## Calculated formation energy and mean nearest-neighbour distance of crystals that contain molybdenum

The following entries cover 19 crystals that contain molybdenum. Their formation energy and mean nearest-neighbour distance are calculated values, obtained with PBEsol in VASP.

| crystal | structure | formation energy (eV/atom) | mean nearest-neighbour distance (Å) |
|---|---|---|---|
| V3MoO8 | C2/m | -2.343 | 1.926 |
| TaMoO4 | Cmmm | -2.321 | 1.997 |
| Zr2NbMoB8 | Pmmm | -0.824 | 2.017 |
| Ti4MoN5 | P-6m2 | -1.458 | 2.115 |
| Ti2Mo2CN3 | Imm2 | -0.992 | 2.121 |
| CrAlMoC | P6_3mc | -0.212 | 2.165 |
| In2MoGeS8 | I-4m2 | -0.233 | 2.265 |
| Ni4WMo3S16 | C2 | -0.447 | 2.271 |
| Y2MoGeS8 | I-4m2 | -1.018 | 2.295 |
| Ti3Co7Mo3 | R3m | -0.256 | 2.437 |
| Ni4Mo | I4/m | -0.107 | 2.501 |
| Al7Mo6 | R-3m | -0.100 | 2.535 |
| TiAl3Co3Mo | R-3m | -0.233 | 2.578 |
| W2MoSi3Ge3 | I4mm | -0.284 | 2.613 |
| TiMo | P2_1/m | -0.099 | 2.627 |
| TiMo6 | Fmmm | -0.043 | 2.695 |
| NbMo2 | P-3m1 | -0.091 | 2.735 |
| AlMo3 | Cu3Au type | 0.077 | 2.779 |
| HfNbW2Mo2 | Imm2 | -0.044 | 2.781 |

As a rule, though not without exceptions, the crystals whose formation energy is higher also have the larger mean nearest-neighbour distance. One exception is CrAlMoC: its formation energy of -0.212 eV/atom is higher than the -0.284 eV/atom of W2MoSi3Ge3, but its mean nearest-neighbour distance, 2.165 Å, is smaller than that of W2MoSi3Ge3, 2.613 Å.